Effective electron mass and band gap across crystals that contain magnesium

The table lists 14 crystals that contain magnesium with their effective electron mass and band gap. I calculated all values with TPSS in VASP 6.6.1.

| crystal | structure | electron mass (mₑ) | band gap (eV) |
|---|---|---|---|
| MgTiO3 | R3c | 1.82 | 3.4 |
| MgCO3 | R-3c | 1.18 | 5.2 |
| MgSn2TeO6 | Fm-3m | 0.49 | 2.1 |
| MgSiAs2 | Pna2_1 | 0.39 | 1.5 |
| MgO | wurtzite | 0.34 | 3.5 |
| KYMgN2 | P-4m2 | 0.32 | 1.1 |
| Mg2HfTiO6 | Fm-3m | 0.28 | 1.2 |
| MgZrO3 | cubic perovskite | 0.24 | 0.8 |
| K2Mg2SbP | P4mm | 0.22 | 1.3 |
| Mg3CdSe2S2 | Pm | 0.21 | 2.2 |
| MgZn3O4 | I-42m | 0.21 | 1.3 |
| MgCdTeS | R3m | 0.16 | 1.0 |
| MgSnAsP | I2_12_12_1 | 0.10 | 1.0 |
| CaMg2Bi2 | P-3m1 | 0.05 | 0.6 |

Of all entries, MgTiO3 shows the largest effective electron mass, 1.82 mₑ. At the other end is CaMg2Bi2, with 0.05 mₑ. I see a tendency for a larger effective electron mass to go with a larger band gap. It is not without exceptions. KYMgN2 and Mg3CdSe2S2 do not fit the tendency. With 0.32 mₑ against 0.21 mₑ, KYMgN2 has the larger effective electron mass, while its band gap of 1.1 eV is smaller than the 2.2 eV of Mg3CdSe2S2. The tendency also fails for MgZrO3 and MgZn3O4. I get 0.24 mₑ and 0.21 mₑ for the effective electron mass, so MgZrO3 has the larger effective electron mass, but I get 0.8 eV and 1.3 eV for the band gap, so its band gap is smaller. The 7 crystals that contain oxygen have a mean effective electron mass of 0.65 mₑ. The others average 0.21 mₑ.

I cannot tell from these calculations whether all the crystals listed can be made. Some of them exist only on paper.